Values of defect formation energy and gap between filled and empty levels in a set of point defects in crystals that contain oxygen

All entries in the table come from rev-vdW-DF2 calculations in VASP and give the defect formation energy and gap between filled and empty levels of 12 point defects in crystals that contain oxygen.

```
crystal,crystal structure,defect,defect formation energy (eV),gap between filled and empty levels (eV)
MgO,rock salt,"He interstitial, cell of 33 atoms",3.377,4.9
ZnCdH4O4,P2/m,"O vacancy (3-fold site), cell of 29 atoms",3.233,2.7
GeSnO2,P4/nmm,"Sn-on-Ge antisite, cell of 32 atoms",-0.439,0.7
SnPbO2,P4mm,"Sn-on-Pb antisite, cell of 32 atoms",-0.392,0.7
MgPb3O4,P4mm,"O vacancy (2-fold site), cell of 31 atoms",4.759,0.7
SiO2,I4/mcm,"Si vacancy, cell of 23 atoms",13.076,0.2
Sr2Pb2SO3,Fmm2,"O vacancy (site 1 of 2), cell of 31 atoms",3.647,0.1
NiH2O2,P-3m1,"Ni vacancy, +0.75% biaxial strain in the (0001) plane, cell of 44 atoms",0.483,0.0
BiBrO,P4/nmm,"Bi vacancy, cell of 23 atoms",6.765,0.0
WO2,P6_3/mmc,"Cu interstitial, cell of 25 atoms",2.985,0.0
MnH2O2,C2/m,"H interstitial, cell of 31 atoms",2.211,0.0
Tl4CdCl4O,I4/mmm,"H interstitial, cell of 31 atoms",0.703,0.0
```

No clear trend connects defect formation energy with gap between filled and empty levels in this set. Of all entries, the Si vacancy in SiO2 has the highest defect formation energy, at 13.076 eV, and the Sn-on-Ge antisite in GeSnO2 the lowest defect formation energy, at -0.439 eV. The defects are neutral, and their energies refer to atoms exchanged with the pure elements.